The table lists substitution energy and maximum atomic spin moment for 8 point defects in crystals that contain cadmium, calculated with r2SCAN in GPAW.

| crystal | crystal structure | defect | substitution energy (eV) | max. spin moment of an atom (μB) |
|---|---|---|---|---|
| RbCdF3 | cubic perovskite | Ag-doped, cell of 35 atoms | 3.72 | 0.56 |
| MgCdS2 | P3m1 | P-doped, cell of 36 atoms | 3.39 | 0.24 |
| CsCdBr3 | P6_3/mmc | Sb-doped, cell of 30 atoms | 3.14 | 0.34 |
| Zn3CdO4 | Pm | Cu-doped, cell of 32 atoms | 2.55 | 0.66 |
| ZnCd3Se4 | P-43m | V-doped, cell of 32 atoms | 0.86 | 2.36 |
| CdS2 | Pa-3 | Br-doped, cell of 24 atoms | 0.39 | 0.40 |
| CdGeP2 | I-42d | Sn-doped, cell of 32 atoms | 0.06 | 0.18 |
| CdS | rock salt | Mn-doped, cell of 32 atoms | -0.54 | 4.35 |

Between maximum atomic spin moment and substitution energy there is no evident correlation here. Across the table, the maximum atomic spin moment ranges from 0.18 μB for Sn-doped CdGeP2 to 4.35 μB for Mn-doped CdS.